**Table of maximum zone-centre phonon frequency without LO shift and minimum direct gap for crystals that contain beryllium**

The table lists the maximum zone-centre phonon frequency without LO shift and minimum direct gap of 12 crystals that contain beryllium. All values come from calculations with PBE in VASP.

| crystal | structure | max. phonon at Γ, no LO shift (cm⁻¹) | minimum direct gap (eV) |
|---|---|---|---|
| Lu2BeP2S | P-6m2 | 914.5 | 1.42 |
| ZnBe3O4 | Amm2 | 885.4 | 3.54 |
| BeAl2P2S | P-6m2 | 877.6 | 1.00 |
| Be3HgS4 | P3m1 | 625.2 | 1.04 |
| Be3HgTe2S2 | R3m | 587.7 | 0.85 |
| BeHgS2 | R3m | 578.0 | 0.82 |
| LiBeSb | P6_3/mmc | 545.7 | 1.45 |
| MgBeSe2 | P6_3mc | 533.5 | 2.60 |
| BeTe | wurtzite | 493.8 | 2.72 |
| BeCd3Te2Se2 | P3m1 | 459.9 | 0.40 |
| BeCdTeSe | Pmm2 | 450.4 | 0.95 |
| Mg2BeAsP | P3m1 | 385.9 | 2.13 |

- In these crystals, the minimum direct gap does not follow the maximum zone-centre phonon frequency without LO shift in any clear way.
- The mean minimum direct gap is 1.03 eV for the 5 crystals that contain sulfur and 1.97 eV for all other entries.
- At 3.54 eV, the minimum direct gap of ZnBe3O4 is the largest in the table. The smallest minimum direct gap belongs to BeCd3Te2Se2, with 0.40 eV.